Work function and density of states near the Fermi level of films that contain nickel

The table below lists work function and density of states near the Fermi level for 9 films that contain nickel. All values are calculated, using optB86b-vdW in VASP. I didn't relax the structures with the method used here. They had been relaxed with PBE beforehand.

| crystal | crystal structure | film | work function (eV) | DOS within 0.2 eV of the Fermi level (states/eV per atom) |
|---|---|---|---|---|
| Ga2Ni3Sn2(001) | C2/m | 14.7 Å | 4.447 | 0.40 |
| NiRuSiGe(001) | P2_1/m | 19.4 Å | 4.664 | 0.39 |
| NiSi(001) | P2_13 | 6.8 Å | 4.770 | 0.39 |
| Ni2SiGe(010) | P2_1/m | 6.8 Å | 4.783 | 0.45 |
| Al2NiCu(110) | P4/mmm | 8.3 Å | 4.843 | 0.38 |
| CoNiSi2(001) | P2_1 | 8.9 Å | 4.856 | 0.51 |
| AlNi(110) | CsCl type | 8.2 Å | 4.913 | 0.51 |
| NiCu(10-10) | R-3m | 5.8 Å | 4.930 | 1.11 |
| CoNiAs2(11-20) | P-3m1 | 5.4 Å | 5.046 | 0.80 |

There is a rough trend. A higher density of states near the Fermi level mostly comes with a larger work function. Ga2Ni3Sn2(001) and Al2NiCu(110) go against this. Ga2Ni3Sn2(001) has the higher density of states near the Fermi level of the two (0.40 states/eV per atom against 0.38 states/eV per atom), but its work function is smaller: 4.447 eV against 4.843 eV.